We used the unnamed code with r2SCAN+rVV10 to calculate the change in volume per atom and distance to the site's neighbours of 6 point defects in crystals that contain zinc, and the table summarizes what came out.

```
crystal     crystal structure                      defect  change in volume (%)  mean distance to neighbours (Å)
ZnAlGaO4                 Imma  Au-doped, cell of 28 atoms                   3.1                           2.1189
ZnCd2Te3                 Imm2  In-doped, cell of 30 atoms                   2.5                           2.9300
ZnAg2I4                Pmn2_1  Bi-doped, cell of 28 atoms                   1.6                           3.1479
ZnCu2GeS4               I-42m  Ga-doped, cell of 40 atoms                   0.0                           2.2788
MgZn2HgTe4              P-4m2  Cu-doped, cell of 32 atoms                  -1.0                           2.5748
ZnSnAs2                 I-42d  Ga-doped, cell of 32 atoms                  -1.6                           2.4631
```

The change in volume per atom is largest for Au-doped ZnAlGaO4 (3.1 %) and smallest for Ga-doped ZnSnAs2 (-1.6 %). Across this set, knowing the change in volume per atom of a crystal says little about its distance to the site's neighbours.